We consider 7 films with (311) faces. Their mean nearest-neighbour distance and surface energy were calculated at the EAM level with LAMMPS 22 Jul 2025 and are listed in the table.

\begin{tabular}{lrrrr}
\hline
crystal & crystal structure & film & mean nearest-neighbour distance (Å) & surface energy (J/m²) \\
\hline
FeNi3(311) & Cu3Au type & 5.3 Å & 2.426 & 2.1 \\
CuAu3(311) & Cu3Au type & 6.0 Å & 2.631 & 1.5 \\
Ru(311) & fcc & 6.9 Å & 2.671 & 2.9 \\
W(311) & bcc & 13.9 Å & 2.685 & 2.9 \\
Al(311) & fcc & 10.9 Å & 2.840 & 1.0 \\
Ag(311) & fcc & 12.2 Å & 2.853 & 0.8 \\
Mg(311) & fcc & 5.4 Å & 3.107 & 0.4 \\
\hline
\end{tabular}

A higher surface energy is mostly accompanied by a smaller mean nearest-neighbour distance in this set, though not in every case. An example that departs from the trend is W(311). Its surface energy of 2.9 J/m² lies above the 1.5 J/m² of CuAu3(311), yet its mean nearest-neighbour distance is larger: 2.685 Å against 2.631 Å. Of all entries, Mg(311) shows the largest mean nearest-neighbour distance and FeNi3(311) the smallest, at 3.107 Å and 2.426 Å respectively.